### Band gaps across a set of crystals of space group Fm-3m

These 9 crystals of space group Fm-3m are listed with their band gaps, which we calculated with LDA in GPAW. Structure relaxation was done first, with PBE, and the values here build on those structures. Unlike the other columns, the mean atomic mass is fixed by the formula rather than calculated.

```
crystal    mean atomic mass (u)  band gap (eV)
Ca2HfSnO6                    47          3.387
Sr2NbInO6                    48          3.565
Rb2SnCl6                     56          2.258
Sr2HfSnO6                    57          3.624
Cs2InTlF6                    70          3.780
Rb2SnBr6                     85          1.080
TaNb3                       115          0.000
Rb2SnI6                     117          0.000
TaAg3                       126          0.000
```

A larger band gap usually comes with a lower mean atomic mass here, with some exceptions. Take Cs2InTlF6 and Ca2HfSnO6: the band gap is larger for Cs2InTlF6 (3.780 eV against 3.387 eV), but the mean atomic mass is higher (70 u against 47 u). The 3 crystals that contain oxygen have a mean band gap of 3.525 eV. For the others it is 1.186 eV. Rb2SnCl6 2.258 eV, Rb2SnBr6 1.080 eV, Rb2SnI6 0.000 eV: going down the group, the band gap falls at every step.